Calculations with HSE06 in the unnamed code supplied the net spin moment per atom and band gap for the 13 crystals that contain fluorine listed here. Before these calculations, the structures were relaxed with a different method, PBEsol. Unlike the other columns, the mean atomic mass was not calculated but derived from each formula.

```
crystal               net moment per atom (μB)  band gap (eV)  mean atomic mass (u)
Na2AlNiF7 (Imma)                         0.182           6.33                    24
BaSrMn2F12 (R-3m)                        0.375           5.21                    35
ZrVF6 (Fm-3m)                            0.000           2.90                    32
K2MnF4 (I4/mmm)                          0.000           4.76                    30
CrCdF6 (R-3)                             0.250           3.17                    35
LiVI2F (P2/m)                            0.000           2.87                    66
TiF2 (fluorite)                          0.667           2.78                    29
MnF2 (rutile)                            0.000           4.83                    31
SmCoAsF (P4/nmm)                         1.670           0.00                    76
Na4AlGaNi2F14 (C2/m)                     0.182           5.95                    26
Fe4O3F5 (Cmcm)                           1.427           0.00                    31
Mo2F5 (C2/c)                             1.000           2.68                    41
LiVF3 (P6_3/mmc)                         0.600           2.53                    23
```

Where the net spin moment per atom is larger, the band gap is generally smaller. One departure from the rule concerns BaSrMn2F12 and LiVI2F. Although BaSrMn2F12 has the larger net spin moment per atom (0.375 μB, compared with 0.000 μB), its band gap of 5.21 eV is larger than the 2.87 eV of LiVI2F.